Shear modulus, bulk modulus and minimum direct gap of crystals of four elements from calculation

The table lists 9 crystals of four elements with their shear modulus, bulk modulus and minimum direct gap, calculated with PBE+D4 in CP2K 2026.2.

```
crystal      structure  shear modulus (GPa)  bulk modulus (GPa)  minimum direct gap (eV)
Al3InSb2As2       Amm2                 30.9                58.1                      0.4
AlBBiAs           P3m1                 48.4                72.1                      0.3
Al3SbAsP            Cm                 39.1                69.6                      0.9
Li2CdSiSe4         I-4                 14.8                37.8                      2.4
In4TeSe2S         P3m1                 14.7                28.4                      0.2
AlInSbAs          Pmm2                 27.4                53.9                      0.2
BaInIO2           Cmcm                 15.9                33.7                      2.2
NaSrIn3P4        P-43m                 11.7                47.4                      0.3
NaCaIn3P4        P-43m                 17.9                50.9                      0.6
```

Sorting the crystals by minimum direct gap gives no clear pattern in their bulk modulus.